Table of minimum direct gap and ionisation energy for sheets that contain oxygen

For 10 sheets that contain oxygen, the table gives the minimum direct gap and ionisation energy as calculated in GPAW at the HSE06@PBE level. Structure relaxation was done separately, with r2SCAN, before these runs.

| crystal | form | minimum direct gap (eV) | ionisation energy (eV) |
|---|---|---|---|
| ZrMo2O8 | single layer | 5.171 | 10.0 |
| CdMoSeO6 | single layer | 5.070 | 9.7 |
| SnO2 | single layer | 4.948 | 9.7 |
| BiClO | single layer | 4.665 | 8.2 |
| BiBrO | single layer | 3.968 | 7.9 |
| SnPHO3 | single layer | 5.340 | 6.9 |
| WO2 | single layer | 2.708 | 6.6 |
| GeO | single layer | 3.888 | 6.5 |
| MgSnO2 | single layer | 3.285 | 5.7 |
| Tl2O | turned 180°, Tl over a deeper Tl | 1.298 | 5.2 |

SnPHO3 has the largest minimum direct gap in the table, 5.340 eV, and Tl2O has the smallest minimum direct gap, 1.298 eV. Crystals with a larger minimum direct gap mostly have a higher ionisation energy as well. SnPHO3 and SnO2 go against this tendency. SnPHO3 has the larger minimum direct gap (5.340 eV against 4.948 eV), yet its ionisation energy is lower: 6.9 eV against 9.7 eV.